**Computed distance to the site's neighbours, maximum atomic spin moment, maximum gap near the Fermi level and change in volume per atom for point defects in crystals that contain nitrogen**

Calculations with r2SCAN in the unnamed code gave the distance to the site's neighbours, maximum atomic spin moment, maximum gap near the Fermi level and change in volume per atom of 6 point defects in crystals that contain nitrogen, which are listed in the table.

```
crystal  crystal structure                      defect  mean distance to neighbours (Å)  max. spin moment of an atom (μB)  max. gap near the Fermi level (eV)  change in volume (%)
Ge3N4               P6_3/m  Ni-doped, cell of 42 atoms                             1.86                              1.85                                 1.0                 0.448
AlN               wurtzite  Li-doped, cell of 72 atoms                             2.06                              0.46                                 4.1                 0.490
Y2C3N6                C2/m  Ga-doped, cell of 33 atoms                             1.72                              0.29                                 2.8                 2.152
Si2N2O              Cmc2_1  Au-doped, cell of 40 atoms                             2.05                              0.26                                 3.6                 1.369
AlBN2               Pmc2_1  Pb-doped, cell of 32 atoms                             2.18                              0.19                                 2.0                 4.711
Mg2PN3              Cmc2_1  In-doped, cell of 48 atoms                             2.32                              0.17                                 2.4                 1.937
```

The maximum atomic spin moment mostly fell as the change in volume per atom rose across the table. An exception appeared between Ga-doped Y2C3N6 and Au-doped Si2N2O. The change in volume per atom was 2.152 % for Ga-doped Y2C3N6 and 1.369 % for Au-doped Si2N2O, but the maximum atomic spin moment was 0.29 μB and 0.26 μB, so the maximum atomic spin moment of Ga-doped Y2C3N6 was larger. Pb-doped AlBN2 had the largest change in volume per atom, at 4.711 %, and Ni-doped Ge3N4 the smallest, at 0.448 %.